I computed band gap and effective electron mass for 12 crystals of space group R3m with TPSS, using VASP 6.6.1. The results are in the table. All structures had been relaxed with PBE first.

| crystal | band gap (eV) | electron mass (mₑ) |
|---|---|---|
| HfSi4C5 | 1.2 | 0.689 |
| Si13Ge | 0.6 | 0.266 |
| B5Sb3As2 | 0.6 | 0.308 |
| HfTiC2 | 0.3 | 0.473 |
| Al5Sb3As2 | 0.7 | 0.117 |
| AlGaIn2P4 | 1.0 | 0.108 |
| MgScGaO4 | 3.2 | 0.402 |
| AlIn3As2P2 | 0.5 | 0.044 |
| Al2AsP | 1.5 | 0.320 |
| Zn3Ga2O6 | 0.9 | 0.171 |
| AlGa3As2P2 | 1.1 | 0.094 |
| Al2Ga3As4P | 1.0 | 0.076 |

MgScGaO4 has the largest band gap in the table, 3.2 eV. HfTiC2 has the smallest, 0.3 eV. There is no obvious link between the band gap and the effective electron mass in these data.